Band gaps for a set of crystals that contain magnesium

Here we give the band gaps of 8 crystals that contain magnesium. The values come from PBEsol calculations in GPAW. The structures used here come from an earlier relaxation with PBE. Note one point about the mean atomic mass. It is taken from the formula, not calculated.

| crystal | mean atomic mass (u) | band gap (eV) |
|---|---|---|
| MgZnAl4O8 (F-43m) | 23.3 | 4.2 |
| MgZn3S4 (P3m1) | 43.6 | 2.0 |
| MgCd3S4 (P-43m) | 61.2 | 1.4 |
| MgZn3Se4 (P3m1) | 67.0 | 1.2 |
| MgZn3Te2S2 (P3m1) | 67.5 | 0.4 |
| Mg2BiBr (R-3m) | 84.4 | 0.0 |
| MgZn2CdTe2Se2 (Cmm2) | 85.1 | 0.8 |
| MgZn4GaOs2 (R-3m) | 92.0 | 0.0 |

Crystals with a higher mean atomic mass mostly have a smaller band gap. There are exceptions. Among the departures from this tendency is MgZn2CdTe2Se2. Its mean atomic mass of 85.1 u exceeds the 67.5 u of MgZn3Te2S2, whereas its band gap (0.8 eV) is larger than the 0.4 eV found for MgZn3Te2S2.

The band gaps here come from PBEsol. They are usually smaller than measured ones.